## Calculated band gap, effective hole mass and effective electron mass of crystals that contain oxygen

For 6 crystals that contain oxygen, we collect here the band gap, effective hole mass and effective electron mass as obtained from r2SCAN calculations carried out in VASP 6.6.1. All calculations start from crystal structures that were first relaxed with PBEsol. The column for mean atomic mass is derived from the chemical formula rather than from the calculations. These results do not establish that each crystal can actually be made. Some of the structures considered exist only on paper.

| crystal | band gap (eV) | hole mass (mₑ) | mean atomic mass (u) | electron mass (mₑ) |
|---|---|---|---|---|
| LaYAl2O6 (P4/mmm) | 3.69 | 0.831 | 37.8 | 0.5 |
| AlBO3 (R-3c) | 6.82 | 1.287 | 17.2 | 1.0 |
| Si3SnO8 (Immm) | 4.39 | 1.341 | 27.6 | 0.4 |
| SiGeSn2O8 (Immm) | 2.24 | 1.367 | 38.8 | 0.3 |
| Sc2GaInO6 (R3) | 3.99 | 1.453 | 37.0 | 0.4 |
| TiGeO4 (Cmmm) | 1.73 | 1.663 | 30.7 | 0.6 |

On the whole, the band gap is smaller where the mean atomic mass is higher, although the trend is not strict. Not every pair follows this pattern. Although LaYAl2O6 has a higher mean atomic mass than TiGeO4, 37.8 u versus 30.7 u, its band gap of 3.69 eV is larger than that of TiGeO4, which is 1.73 eV. The largest band gap in the table belongs to AlBO3 (6.82 eV), and the smallest to TiGeO4 (1.73 eV).